Computed effective hole mass and mean nearest-neighbour distance of crystals that contain oxygen

The following table gives the effective hole mass and mean nearest-neighbour distance of 10 crystals that contain oxygen. The values are results of r2SCAN+SOC calculations carried out in the unnamed plane-wave code. Mean atomic masses were obtained from the formulae rather than computed.

```
crystal                    mean atomic mass (u)  hole mass (mₑ)  mean nearest-neighbour distance (Å)
WPb3BrClO5 (Cmcm)                            91             0.8                               2.2431
HfPbO3 (cubic perovskite)                    87             0.5                               2.2363
Hf3SnO8 (I-42m)                              65             1.6                               2.0281
LiBiO2 (R-3m)                                62             1.2                               2.3661
VAg3O4 (I-42m)                               55             1.6                               1.9462
WSnO5 (Pmc2_1)                               55             4.7                               1.8440
LaHO (Fddd)                                  52             1.2                               2.4065
SnO2 (P4_2/nmc)                              50             1.1                               2.0181
MoSnO5 (Pmc2_1)                              42             4.3                               1.8343
YB3O6 (Ibam)                                 22             2.3                               1.4745
```

WSnO5 shows the largest effective hole mass in the table (4.7 mₑ), HfPbO3 the smallest (0.5 mₑ). On the whole, the effective hole mass is smaller where the mean nearest-neighbour distance is larger. An exception is LaHO: its mean nearest-neighbour distance is larger than that of HfPbO3 (2.4065 Å against 2.2363 Å), yet its effective hole mass is larger (1.2 mₑ against 0.5 mₑ). WSnO5 and YB3O6 likewise depart from the tendency. With 1.8440 Å against 1.4745 Å, WSnO5 has the larger mean nearest-neighbour distance, but its effective hole mass (4.7 mₑ) is larger than that of YB3O6 (2.3 mₑ). The 4 crystals that contain tin have a mean effective hole mass of 2.9 mₑ, the remainder one of 1.3 mₑ.